Computed mean nearest-neighbour distance and surface energy for a set of films with (110) faces

For 9 films with (110) faces, the mean nearest-neighbour distance and surface energy are given in the following table. The values were obtained from calculations with PET-MAD-S 1.6 in UPET.

| crystal | crystal structure | film | mean nearest-neighbour distance (Å) | surface energy (J/m²) |
|---|---|---|---|---|
| PbSe(110) | rock salt | 8.8 Å | 2.8571 | 0.28 |
| SrF2(110) | fluorite | 10.4 Å | 2.4480 | 0.66 |
| AlAs(110) | zinc blende | 16.2 Å | 2.4431 | 0.84 |
| LiPd2Ge(110) | Heusler | 8.5 Å | 2.5354 | 0.90 |
| MgAlAg2(110) | Heusler | 9.2 Å | 2.7777 | 0.94 |
| CdCu2(110) | I4/mmm | 8.7 Å | 2.5222 | 1.17 |
| Al4CuW(110) | Cmme | 9.0 Å | 2.5115 | 1.43 |
| TaNbC2(110) | P4/mmm | 6.7 Å | 2.1702 | 1.55 |
| Ta4SeS(110) | P4mm | 4.7 Å | 2.5958 | 1.60 |

Of all crystals in the table, Ta4SeS(110) has the highest surface energy, 1.60 J/m², while PbSe(110) has the lowest surface energy, 0.28 J/m². From these values, no clear connection between mean nearest-neighbour distance and surface energy can be drawn. The mean nearest-neighbour distance of LiPd2Ge(110) (2.5354 Å) is close to that of Al4CuW(110) (2.5115 Å). Their surface energy, however, differs clearly, with 0.90 J/m² for LiPd2Ge(110) against 1.43 J/m² for Al4CuW(110).